### Computed mean nearest-neighbour distance and density of states near the Fermi level of crystals of four elements

The mean nearest-neighbour distance and density of states near the Fermi level shown here for 13 crystals of four elements were obtained by calculation, with LDA as the method and CP2K as the program. The mean atomic mass is not a calculated result. It follows directly from the formula.

| crystal | structure | mean nearest-neighbour distance (Å) | DOS within 0.2 eV of the Fermi level (states/eV per atom) | mean atomic mass (u) |
|---|---|---|---|---|
| Mg2Co3Ni3C2 | P-4m2 | 2.01 | 0.607 | 42.55 |
| GaIn3AsN3 | Pm | 2.13 | 0.116 | 66.39 |
| Al2Ga3As3N2 | R3m | 2.14 | 0.068 | 51.59 |
| GaBSbAs | R3m | 2.20 | 0.362 | 69.30 |
| CaMoS2Cl | I-4m2 | 2.44 | 0.563 | 47.12 |
| Al2InSbP2 | P3m1 | 2.45 | 0.144 | 58.75 |
| Bi4SbIO4 | C2/m | 2.49 | 0.086 | 114.86 |
| Ga2Sb2As3P | R3m | 2.51 | 0.282 | 79.84 |
| Zr2Ti2Si3Ge | Pm | 2.52 | 0.326 | 54.38 |
| Zr3GaMo3Sn | R3 | 2.62 | 1.111 | 93.74 |
| Ga3InBBi5 | R3m | 2.62 | 0.126 | 137.97 |
| In3SbTe3Se3 | Pm | 2.78 | 0.189 | 108.59 |
| GaGe2BiTe5 | R3m | 2.87 | 0.317 | 118.00 |

No crystal in the table exceeds GaGe2BiTe5 in mean nearest-neighbour distance, which reaches 2.87 Å there, and none falls below Mg2Co3Ni3C2, at 2.01 Å. If we compare the mean nearest-neighbour distance with the mean atomic mass, we find that the two rise together for the most part. The tendency does not always hold. For CaMoS2Cl the mean nearest-neighbour distance is 2.44 Å, for GaIn3AsN3 it is 2.13 Å. The mean atomic mass of CaMoS2Cl is 47.12 u, which is lower than the 66.39 u of GaIn3AsN3.

Whether all of these crystals can be made is not something such calculations reveal. Some of them exist only on paper.